**Density, transverse speed of sound and shear modulus for a set of crystals that contain nitrogen**

For 10 crystals that contain nitrogen, the density, transverse speed of sound and shear modulus were calculated with PET-MAD-S 1.6, using UPET, and are given in the following table.

| crystal | structure | density (g/cm³) | transverse speed of sound (km/s) | shear modulus (GPa) |
|---|---|---|---|---|
| HfTiSiN | R3m | 8.082 | 3.4 | 92 |
| ZrCuN2 | P3m1 | 6.433 | 3.3 | 70 |
| Zr2N2O | I4/mmm | 4.227 | 3.0 | 39 |
| Ti2NbMoN4 | Cmmm | 7.099 | 3.9 | 109 |
| Mg4HfN4 | P-43m | 4.728 | 4.2 | 83 |
| NaSnN | P6_3mc | 4.893 | 3.1 | 47 |
| Sc2AlGaN4 | Imm2 | 4.938 | 5.6 | 157 |
| InAlN2 | P3m1 | 5.476 | 3.9 | 84 |
| Al2Ga2P3N | Cm | 3.559 | 4.2 | 62 |
| Zr2HfN3 | C2/m | 9.297 | 3.8 | 132 |

The density and the shear modulus tend to rise together across the table. An exception is HfTiSiN compared with Sc2AlGaN4. Although HfTiSiN has the higher density, 8.082 g/cm³ against 4.938 g/cm³, its shear modulus of 92 GPa is lower than the 157 GPa of Sc2AlGaN4.

The density ranges from 3.559 g/cm³ for Al2Ga2P3N to 9.297 g/cm³ for Zr2HfN3. A mean density of 7.369 g/cm³ is found for the 3 crystals that contain hafnium, and one of 5.232 g/cm³ for the rest. For NaSnN and Sc2AlGaN4, nearly equal values of density (4.893 g/cm³, 4.938 g/cm³) are accompanied by clearly different values of shear modulus (47 GPa, 157 GPa).